Listed below are 14 crystals that contain tungsten with their density, mean nearest-neighbour distance and density of states near the Fermi level, as computed with PBEsol in VASP 6.6.1.

```json
[
  {"crystal": "Ti2Al5W (P4/mmm)", "density (g/cm³)": 5.6, "mean nearest-neighbour distance (Å)": 2.7404, "DOS within 0.2 eV of the Fermi level (states/eV per atom)": 0.53},
  {"crystal": "NbWSi2Ge2 (C2/m)", "density (g/cm³)": 9.0, "mean nearest-neighbour distance (Å)": 2.6606, "DOS within 0.2 eV of the Fermi level (states/eV per atom)": 0.26},
  {"crystal": "TiAl5AgW2 (Fmm2)", "density (g/cm³)": 7.9, "mean nearest-neighbour distance (Å)": 2.6244, "DOS within 0.2 eV of the Fermi level (states/eV per atom)": 0.75},
  {"crystal": "Ti2W2Si3Ge (Pmm2)", "density (g/cm³)": 8.8, "mean nearest-neighbour distance (Å)": 2.6024, "DOS within 0.2 eV of the Fermi level (states/eV per atom)": 0.41},
  {"crystal": "Hf2VMn4W (R-3m)", "density (g/cm³)": 12.4, "mean nearest-neighbour distance (Å)": 2.5819, "DOS within 0.2 eV of the Fermi level (states/eV per atom)": 0.63},
  {"crystal": "AlNiRuW (F-43m)", "density (g/cm³)": 11.6, "mean nearest-neighbour distance (Å)": 2.5799, "DOS within 0.2 eV of the Fermi level (states/eV per atom)": 0.74},
  {"crystal": "TaWMo2P4 (P3m1)", "density (g/cm³)": 8.8, "mean nearest-neighbour distance (Å)": 2.4011, "DOS within 0.2 eV of the Fermi level (states/eV per atom)": 0.80},
  {"crystal": "TiAlWC (P-6m2)", "density (g/cm³)": 8.5, "mean nearest-neighbour distance (Å)": 2.2678, "DOS within 0.2 eV of the Fermi level (states/eV per atom)": 0.53},
  {"crystal": "TaW4N5 (P-6m2)", "density (g/cm³)": 16.0, "mean nearest-neighbour distance (Å)": 2.1830, "DOS within 0.2 eV of the Fermi level (states/eV per atom)": 0.45},
  {"crystal": "TiNbW2C4 (Pmm2)", "density (g/cm³)": 10.9, "mean nearest-neighbour distance (Å)": 2.1785, "DOS within 0.2 eV of the Fermi level (states/eV per atom)": 0.68},
  {"crystal": "HfNbWN3 (Imm2)", "density (g/cm³)": 12.9, "mean nearest-neighbour distance (Å)": 2.1565, "DOS within 0.2 eV of the Fermi level (states/eV per atom)": 0.40},
  {"crystal": "Nb2W2C3 (I4/mmm)", "density (g/cm³)": 11.9, "mean nearest-neighbour distance (Å)": 2.1275, "DOS within 0.2 eV of the Fermi level (states/eV per atom)": 0.50},
  {"crystal": "ZrRuWN3 (P-6)", "density (g/cm³)": 10.4, "mean nearest-neighbour distance (Å)": 2.1067, "DOS within 0.2 eV of the Fermi level (states/eV per atom)": 0.70},
  {"crystal": "Ti2WCN2 (Imm2)", "density (g/cm³)": 9.1, "mean nearest-neighbour distance (Å)": 2.0984, "DOS within 0.2 eV of the Fermi level (states/eV per atom)": 0.40}
]
```

Of the crystals listed, TaWMo2P4 has the highest density of states near the Fermi level (0.80 states/eV per atom) and NbWSi2Ge2 the lowest (0.26 states/eV per atom). The density of states near the Fermi level does not vary in any consistent way with the density among these crystals.